Elastic constant C12 and mean nearest-neighbour distance of crystals that contain platinum

The table below lists the elastic constant C12 and mean nearest-neighbour distance of 10 crystals that contain platinum, all calculated with MACE-MPA-0 in MACE.

```
crystal        structure  C12 (GPa)  mean nearest-neighbour distance (Å)
Mn6PtRuN2         P4/mmm      79.60                                 2.06
Ti2Pt       antifluorite      94.69                                 2.65
Hf2NiPtSn2           R3m      99.92                                 2.65
Cu3AgPt              R3m     111.46                                 2.63
LiFePt2           P4/mmm     111.79                                 2.64
Al4Pt               I4/m     111.92                                 2.71
Ni2PdPt           P4/mmm     120.53                                 2.63
Fe6AuPt           P4/mmm     140.84                                 2.64
Pt6SiGe2             P-6     201.46                                 2.49
VPt4Ge             P-6m2     226.39                                 2.58
```

Sorting by elastic constant C12 does not bring the mean nearest-neighbour distance into any recognisable order here. Of the crystals listed, VPt4Ge has the highest elastic constant C12, at 226.39 GPa, whilst Mn6PtRuN2 has the lowest, at 79.60 GPa.